Band gap and volume per atom for a set of crystals of space group R-3

Below are the band gap and volume per atom of 17 crystals of space group R-3. They come from r2SCAN+rVV10 calculations in VASP 6.6.1.

| crystal | band gap (eV) | volume per atom (Å³) |
|---|---|---|
| La2AlGaO6 | 4.73 | 11.261 |
| Zr3SnO8 | 3.84 | 11.522 |
| LaI3 | 3.25 | 47.640 |
| ZrSn3O8 | 2.96 | 11.222 |
| Sn2O3 | 2.61 | 16.756 |
| MgPSe3 | 2.44 | 23.819 |
| HfSnO3 | 2.41 | 16.858 |
| CrCl3 | 2.35 | 21.908 |
| CrBr3 | 1.94 | 26.470 |
| AgBiP2Se6 | 1.63 | 25.695 |
| TiGeO3 | 1.18 | 13.727 |
| FeCl3 | 1.17 | 22.711 |
| Mn3WO6 | 1.01 | 11.665 |
| Mn3TeO6 | 0.60 | 11.957 |
| VCl3 | 0.50 | 22.224 |
| TiCl3 | 0.00 | 22.422 |
| CoPSe3 | 0.00 | 20.089 |

The volume per atom does not follow the band gap in any clear way here. For the 4 crystals that contain tin, the band gap averages 2.96 eV. The remaining crystals average 1.60 eV.